# Calculated lattice parameter a and band gap for crystals of space group R3m that contain phosphorus

We use VASP to calculate, with MS2, the lattice parameter a and band gap of 9 crystals of space group R3m that contain phosphorus. The table collects the results.

| crystal | a (Å) | band gap (eV) |
|---|---|---|
| GaAlP2 | 3.858 | 1.92 |
| Al2AsP | 3.939 | 1.73 |
| AlGaAsP | 3.934 | 1.70 |
| AlInP2 | 4.012 | 1.65 |
| Ga2AsP | 3.917 | 1.50 |
| AlBP2 | 3.516 | 0.99 |
| In2AsP | 4.242 | 0.41 |
| AlSbP2 | 3.837 | 0.00 |
| Ga4Sb2PN | 3.923 | 0.00 |

We see no clear link between the lattice parameter a and the band gap here. On average, the band gap is 1.33 eV for the 6 crystals that contain aluminium and 0.64 eV for the others.